Below we give the Young's modulus, density and bulk modulus for 21 crystals of space group C2/m, as calculated with PET-OMat-S in UPET 0.3.1.

| crystal | Young's modulus (GPa) | density (g/cm³) | bulk modulus (GPa) |
|---|---|---|---|
| Mg3Te2S | 80.94 | 4.208 | 52.62 |
| SrCaZn4P4 | 102.13 | 4.218 | 63.21 |
| V3CrO8 | 266.14 | 4.477 | 206.96 |
| RbKHo2S4 | 68.15 | 4.527 | 43.53 |
| Y3Al4N7 | 236.76 | 4.846 | 151.27 |
| Al5FeCu4 | 153.92 | 5.362 | 112.71 |
| HfNbAl6 | 203.07 | 5.408 | 115.18 |
| Sc3AlIn2N6 | 292.37 | 5.691 | 183.81 |
| MnFe6 | 207.49 | 8.184 | 150.65 |
| LaFe2Ir2As12 | 214.36 | 8.272 | 120.46 |
| Cd2Ni3Sn2 | 83.15 | 8.366 | 83.11 |
| TiNbMo2 | 117.93 | 8.392 | 187.55 |
| W2MoSi6 | 384.17 | 8.549 | 211.01 |
| HfW2Si6 | 306.26 | 9.077 | 172.45 |
| HgPdPtTe3 | 49.22 | 9.592 | 49.97 |
| HfMo2N3 | 439.43 | 10.660 | 293.91 |
| Cd4Pt3 | 55.66 | 11.700 | 77.36 |
| Ta2NbC3 | 445.04 | 12.019 | 303.09 |
| Rh5Ru | 376.71 | 12.178 | 252.90 |
| Ta4NbCrC4 | 336.45 | 12.181 | 243.04 |
| Hf2TaW2C5 | 432.07 | 14.061 | 281.94 |

The table spans bulk modulus values between 43.53 GPa, for RbKHo2S4, and 303.09 GPa, for Ta2NbC3. The Young's modulus and the bulk modulus follow a common trend: where the Young's modulus is higher, the bulk modulus is usually higher too. One exception is LaFe2Ir2As12: its Young's modulus is higher than that of TiNbMo2 (214.36 GPa against 117.93 GPa), yet its bulk modulus is lower (120.46 GPa against 187.55 GPa). The 3 crystals that contain carbon have a mean bulk modulus of 276.02 GPa, and the remaining ones a mean bulk modulus of 140.48 GPa.